This table collects calculated mean nearest-neighbour distance and surface energy for 20 films that contain tin. All values come from PBE calculations carried out in VASP.

| crystal | crystal structure | film | mean nearest-neighbour distance (Å) | surface energy (J/m²) |
|---|---|---|---|---|
| Si5SnC6(10-10) | P31m | 14.3 Å | 1.879 | 2.37 |
| SiSnC2(10-10) | P6_3mc | 8.7 Å | 1.931 | 1.59 |
| SnO2(001) | I4_1/amd | 10.4 Å | 2.089 | 1.38 |
| Ni3Sn(0001) | P6_3/mmc | 4.3 Å | 2.506 | 1.32 |
| Cd2Ni3Sn2(110) | C2/m | 7.7 Å | 2.554 | 1.01 |
| NiCu2Sn(100) | Ama2 | 6.5 Å | 2.605 | 1.00 |
| ZnAg2SnO4(010) | C2/m | 8.0 Å | 2.046 | 0.83 |
| WSn2(0001) | P6_222 | 12.5 Å | 2.804 | 0.83 |
| CoSn2(101) | I4/mcm | 10.4 Å | 2.638 | 0.73 |
| CuAuSn2(11-20) | P-3m1 | 6.5 Å | 2.692 | 0.71 |
| NiAuSn2(11-20) | P-3m1 | 4.2 Å | 2.588 | 0.69 |
| ZnPtSn2(11-20) | P-3m1 | 4.4 Å | 2.644 | 0.66 |
| SnPb4S5(11-20) | R-3m | 6.3 Å | 2.686 | 0.47 |
| SnS(010) | Pnma | 6.0 Å | 2.510 | 0.38 |
| GeSn2C(11-20) | P3m1 | 7.9 Å | 2.294 | 0.35 |
| ZnSnBi2(11-20) | R3m | 7.0 Å | 2.825 | 0.33 |
| SnTe(110) | rock salt | 11.3 Å | 3.087 | 0.32 |
| GeSn2Te2Se(010) | P2_1/m | 8.7 Å | 2.808 | 0.17 |
| MgSnS2(110) | P4/mmm | 11.2 Å | 2.599 | 0.11 |
| Cs2SnCl6(100) | Fm-3m | 3.8 Å | 2.714 | 0.10 |

In this table the largest mean nearest-neighbour distance belongs to SnTe(110) (3.087 Å) and the smallest to Si5SnC6(10-10) (1.879 Å). As a rule, though not without exceptions, the crystals whose mean nearest-neighbour distance is larger have the lower surface energy. One exception is WSn2(0001): its mean nearest-neighbour distance of 2.804 Å is larger than the 2.294 Å of GeSn2C(11-20), but its surface energy, 0.83 J/m², is higher than that of GeSn2C(11-20), 0.35 J/m². The mean nearest-neighbour distances of Ni3Sn(0001) and SnS(010), 2.506 Å and 2.510 Å, are nearly equal, whereas their surface energies, 1.32 J/m² and 0.38 J/m², are distinctly apart.